Work function, net spin moment per atom and mean nearest-neighbour distance of films with (110) faces

The values in the following table are work function, net spin moment per atom and mean nearest-neighbour distance for 12 films with (110) faces, all computed with PBEsol in Quantum ESPRESSO 7.5.

\begin{tabular}{lrrrrr}
\hline
crystal & crystal structure & film & work function (eV) & net moment per atom (μB) & mean nearest-neighbour distance (Å) \\
\hline
Fe2RuPb(110) & Heusler & 4.3 Å & 4.355 & 1.52 & 2.528 \\
Mn2CoAu(110) & P4/mmm & 6.3 Å & 4.631 & 2.30 & 2.506 \\
FeCo2NiB2(110) & Fmm2 & 3.6 Å & 4.541 & 0.87 & 1.958 \\
CoPt(110) & P4/mmm & 3.8 Å & 5.292 & 1.27 & 2.463 \\
Fe3Pd(110) & Fm-3m & 8.3 Å & 4.836 & 2.22 & 2.469 \\
Ni(110) & – & 7 Å, Ni at the surface & 4.586 & 0.68 & 2.365 \\
FeB(110) & I4\_1/amd & 4.1 Å & 5.281 & 0.65 & 1.882 \\
Mn2CoNi(110) & P4/mmm & 8.1 Å & 4.759 & 2.07 & 2.389 \\
Fe2CoNi2(110) & I4mm & 3.5 Å & 4.692 & 1.83 & 2.371 \\
ZrCrN2(110) & P4/mmm & 6.6 Å & 3.026 & 0.76 & 2.129 \\
FeNi2(110) & – & 7 Å, Fe at the surface & 4.033 & 1.43 & 2.391 \\
AlFe2Co(110) & – & 8 Å, Al at the surface & 4.545 & 1.58 & 2.411 \\
\hline
\end{tabular}

Crystals with a larger net spin moment per atom tend to have a larger mean nearest-neighbour distance as well, though not in every case. Fe2CoNi2(110) and CoPt(110) go against this tendency. Fe2CoNi2(110) has the larger net spin moment per atom (1.83 μB against 1.27 μB), yet its mean nearest-neighbour distance is smaller (2.371 Å against 2.463 Å).